The table below gives the density and density of states near the Fermi level of 10 crystals that contain nickel. All values were obtained from PBE calculations carried out in VASP.

\begin{tabular}{lrr}
\hline
crystal & density (g/cm³) & DOS within 0.2 eV of the Fermi level (states/eV per atom) \\
\hline
CoNi2Si6 (I4/mmm) & 4.86 & 0.2 \\
NiPdSi4 (P4/mmm) & 5.16 & 0.3 \\
VNiIr2Si4 (P4/mmm) & 9.88 & 0.4 \\
InNiCu (P3m1) & 8.87 & 0.5 \\
In2Ni3Cu2Ag (Pmm2) & 9.20 & 0.6 \\
LiLaNi (P-62m) & 5.45 & 0.6 \\
TaAl2Ni (I-4m2) & 8.23 & 0.8 \\
NiPd (CsCl type) & 10.32 & 1.4 \\
CoNiPd2 (Cmmm) & 10.33 & 1.4 \\
Ni2Pd (Immm) & 9.91 & 1.7 \\
\hline
\end{tabular}

In general, the density of states near the Fermi level tends to be higher where the density is higher. The comparison of VNiIr2Si4 with TaAl2Ni runs counter to this trend. Although VNiIr2Si4 has the higher density of the two (9.88 g/cm³ against 8.23 g/cm³), its density of states near the Fermi level is lower (0.4 states/eV per atom against 0.8 states/eV per atom). The highest density in the table is that of CoNiPd2 (10.33 g/cm³), and the lowest is that of CoNi2Si6 (4.86 g/cm³).